# Calculated ionisation energy, mean nearest-neighbour distance, electron affinity and minimum direct gap of films that contain oxygen

The following 8 films that contain oxygen are shown with ionisation energy, mean nearest-neighbour distance, electron affinity and minimum direct gap. The calculations used r2SCAN+D3(BJ) and were run in the unnamed plane-wave code.

```
crystal          crystal structure                    film  ionisation energy (eV)  mean nearest-neighbour distance (Å)  electron affinity (eV)  minimum direct gap (eV)
CO2(001)                  P4_12_12                   4.2 Å                     9.4                               1.2857                     3.5                    6.050
YTaO4(010)                    P2/c                  11.1 Å                     7.9                               1.9530                     3.2                    4.819
Si2N2O(010)                      –   8 Å, N at the surface                     6.8                               1.6406                     3.2                    3.672
ZrSO(100)                   P4/nmm                   3.6 Å                     6.7                               2.2620                     4.3                    2.614
InBiO3(11-20)                  R3c                  11.7 Å                     6.2                               2.1211                     3.5                    2.725
Rh2O3(0001)                   R-3c                   9.3 Å                     5.1                               1.9715                     4.4                    0.698
Na2Be2O3(001)               P2_1/c                   7.4 Å                     4.9                               1.7682                     1.2                    3.752
Si6Sb2N4O3(010)                  –  8 Å, Sb at the surface                     4.4                               1.7486                     2.7                    1.733
```

Crystals with a higher ionisation energy mostly have a larger minimum direct gap too. ZrSO(100) and Na2Be2O3(001) go against this. The ionisation energy of ZrSO(100) is higher, 6.7 eV against 4.9 eV. Yet its minimum direct gap is smaller, 2.614 eV against 3.752 eV. The minimum direct gap is largest for CO2(001) (6.050 eV) and smallest for Rh2O3(0001) (0.698 eV).